## Calculated band gaps of crystals that contain nitrogen

Below are band gaps for 8 crystals that contain nitrogen, as obtained from calculations with PBEsol in GPAW 26.7.0. Relaxation of the structures had been done separately with rVV10. The column for mean atomic mass is computed from the formula alone.

```
crystal    structure  mean atomic mass (u)  band gap (eV)
AlB2SbN2          Cm                    33          0.000
AlGa4InN6       Cmm2                    42          0.717
AlB2AsN2          Cm                    25          1.099
AlGaBN3         Amm2                    25          2.044
Ga2InN3         Fmm2                    49          0.000
AlB2PN2           Cm                    18          1.338
GaInBN3         Amm2                    40          0.456
AlGa2N3         Fmm2                    35          1.002
```

Replacing one element by the next member of its group lowers the band gap at each step: AlB2PN2 1.338 eV, AlB2AsN2 1.099 eV, AlB2SbN2 0.000 eV. Mean atomic mass and band gap tend to move in opposite directions here. Crystals with a higher mean atomic mass mostly show a smaller band gap. AlGa4InN6 and AlB2SbN2 do not follow this tendency. AlGa4InN6 has the higher mean atomic mass (42 u against 33 u), but its band gap is larger (0.717 eV against 0.000 eV). Mean band gap: 0.391 eV for the 3 crystals that contain indium, 1.097 eV for the remaining ones.

The band gaps here come from PBEsol, which usually gives smaller values than measurement.